Calculated band gap and effective hole mass for crystals that contain silicon

Calculated band gap and effective hole mass for 8 crystals that contain silicon are tabulated here. Method: PBE+rVV10L, program: VASP. The crystal structures had been relaxed with PBEsol before these calculations.

| crystal | structure | band gap (eV) | hole mass (mₑ) |
|---|---|---|---|
| Si3Ge3N8 | Pm | 3.3 | 1.30 |
| In2SiGeO7 | Cm | 2.5 | 1.98 |
| SiC | P6_3mc | 2.2 | 0.62 |
| Cd2SiGeO6 | R-3 | 1.9 | 1.88 |
| Al3Si6N11 | P4bm | 1.2 | 1.26 |
| HfSi5C6 | P3m1 | 1.0 | 0.81 |
| ZrSiC2 | R3m | 1.0 | 0.78 |
| Si5SnC6 | P3m1 | 0.6 | 0.61 |

- In2SiGeO7 has the largest effective hole mass (1.98 mₑ), Si5SnC6 the smallest (0.61 mₑ).
- Crystals with a larger band gap mostly have a larger effective hole mass.
- SiC and Al3Si6N11 run against this: SiC has the larger band gap (2.2 eV against 1.2 eV), yet its effective hole mass is smaller, 0.62 mₑ against 1.26 mₑ.
- The mean effective hole mass is 1.72 mₑ among the 3 crystals that contain germanium and 0.82 mₑ among the rest.